The 15 crystals of four elements in the table below were treated with r2SCAN+D3(BJ) in the unnamed plane-wave code, and their calculated minimum direct gap and electronic permittivity are listed. The structures were not relaxed in this step but had already been optimised with r2SCAN.

| crystal | structure | minimum direct gap (eV) | electronic relative permittivity |
|---|---|---|---|
| LaYAl2O6 | Imm2 | 4.7 | 4.15 |
| Na3Y2ScO6 | C2/m | 5.0 | 3.43 |
| Y2ScAu3O6 | C2/m | 2.8 | 5.56 |
| Sc2NbSbO8 | Cm | 4.2 | 3.99 |
| Zn2CdSe2S | P3m1 | 1.7 | 6.13 |
| Ba2LaTaO6 | C2/m | 4.2 | 4.32 |
| TaNbBi2O8 | P2 | 2.7 | 6.01 |
| MgSc2GeO6 | P2_1/c | 5.1 | 4.22 |
| Ca2AuBrO2 | R-3m | 3.3 | 4.03 |
| Ca2LaTaO6 | C2/m | 4.2 | 4.12 |
| Zn2BeSe2S | P3m1 | 2.5 | 5.83 |
| Sc2TaNbO8 | P2 | 4.2 | 4.83 |
| LiGaSiSe4 | I-4 | 3.2 | 5.43 |
| TaNbGa2O8 | P2 | 3.9 | 4.83 |
| GaAuSiSe4 | I-4 | 1.6 | 7.90 |

GaAuSiSe4 shows the highest electronic permittivity (7.90) and Na3Y2ScO6 the lowest (3.43). The minimum direct gap broadly decreases as the electronic permittivity increases across the table.

The comparison of MgSc2GeO6 with Sc2NbSbO8 runs counter to this trend. Although MgSc2GeO6 has the higher electronic permittivity of the two (4.22 against 3.99), its minimum direct gap is larger (5.1 eV against 4.2 eV). The 4 crystals that contain selenium have a mean electronic permittivity of 6.32, compared with 4.50 for the remainder.